For 10 point defects in crystals that contain sulfur we calculated the maximum shift of a host atom, outward shift of the neighbours and gap between filled and empty levels with PBEsol, using VASP, and the results are collected in the following table.

```
crystal     crystal structure                                                                                          defect  max. shift of a host atom (Å)  mean outward shift of neighbours (Å)  gap between filled and empty levels (eV)
AlPS4                     I-4                                                              Al-on-P antisite, cell of 30 atoms                          0.376                                 0.144                                     0.110
Zn2TeS                    R3m                                             Zn vacancy (next to 3 S and 1 Te), cell of 27 atoms                          0.279                                 0.022                                     0.000
LiNbS2               P6_3/mmc                                                                     S vacancy, cell of 31 atoms                          0.029                                −0.008                                     0.415
Li2GePbS4               I-42m                                                                    Li vacancy, cell of 31 atoms                          0.170                                −0.021                                     0.000
Zr2HfS6                 P-3m1                                        S vacancy (next to 3 Hf, 3 S and 1 Zr), cell of 35 atoms                          0.666                                −0.173                                     0.000
Zn4SeS3                  P3m1                                                                    Se vacancy, cell of 31 atoms                          0.480                                −0.251                                     1.322
ZnCd3S4                 P-43m                                                                     S vacancy, cell of 31 atoms                          0.569                                −0.259                                     1.877
Cd2TeS                   P3m1                          S vacancy, −0.75% biaxial strain in the (0001) plane, cell of 35 atoms                          1.039                                −0.270                                     0.453
CdHgS2                     Cm  S vacancy (next to 1 Cd and 3 Hg), −2.4% biaxial strain in the (10-10) plane, cell of 31 atoms                          0.733                                −0.289                                     1.175
ZnCdC4S4N4                I-4                                                                     N vacancy, cell of 27 atoms                          0.871                                −0.790                                     0.669
```

The Al-on-P antisite in AlPS4 has the largest outward shift of the neighbours here, 0.144 Å, while the N vacancy in ZnCdC4S4N4 has the smallest outward shift of the neighbours, −0.790 Å. Crystals with a larger outward shift of the neighbours mostly have a smaller maximum shift of a host atom. The tendency does not hold everywhere. Compare the Al-on-P antisite in AlPS4 and the S vacancy in LiNbS2: the outward shift of the neighbours is 0.144 Å for the Al-on-P antisite in AlPS4 and −0.008 Å for the S vacancy in LiNbS2, while the maximum shift of a host atom is 0.376 Å for the Al-on-P antisite in AlPS4 and 0.029 Å for the S vacancy in LiNbS2, so the maximum shift of a host atom of the Al-on-P antisite in AlPS4 is larger. The mean outward shift of the neighbours is −0.402 Å for the 4 crystals that contain cadmium and −0.048 Å for those that do not.